Each row is one of 12 crystals that contain iridium, and the columns give its maximum zone-centre phonon frequency without LO shift, minimum optical phonon frequency and density of states near the Fermi level as calculated with PBEsol using VASP.

```
crystal     structure  max. phonon at Γ, no LO shift (cm⁻¹)  min. optical phonon at Γ (cm⁻¹)  DOS within 0.2 eV of the Fermi level (states/eV per atom)
NiIr3           P-6m2                                   261                            84.64                                                      1.378
AlCuIr2        P4/mmm                                   325                            72.70                                                      0.946
IrRu2       CdI2 type                                   248                           109.82                                                      0.894
IrRu           P4/mmm                                   180                           158.33                                                      0.893
TiIr3          I4/mmm                                   242                           109.58                                                      0.730
Cu2AgIr         I-4m2                                   222                           129.26                                                      0.705
ZrIr3      Cu3Au type                                   213                           142.35                                                      0.673
TaCoNiIr         Pmmm                                   257                           126.72                                                      0.653
Al2CuIr         P-6m2                                   352                            84.01                                                      0.552
Ir2Si        P6_3/mmc                                   366                          -149.54                                                      0.479
AlCuIr           P3m1                                   370                            95.75                                                      0.440
Sr2TiIrO6      P4/mmm                                   798                           -64.86                                                      0.374
```

In most cases a crystal with a higher minimum optical phonon frequency than another has a lower maximum zone-centre phonon frequency without LO shift. Not every pair follows this. For AlCuIr and AlCuIr2 the minimum optical phonon frequency is 95.75 cm⁻¹ and 72.70 cm⁻¹, and the maximum zone-centre phonon frequency without LO shift is 370 cm⁻¹ and 325 cm⁻¹, so AlCuIr has the higher minimum optical phonon frequency but the higher maximum zone-centre phonon frequency without LO shift. Start with the extremes: the minimum optical phonon frequency is highest for IrRu, at 158.33 cm⁻¹, and lowest for Ir2Si, at -149.54 cm⁻¹. Read any negative frequency in the table as an imaginary frequency. It tells you the structure is not stable in this form.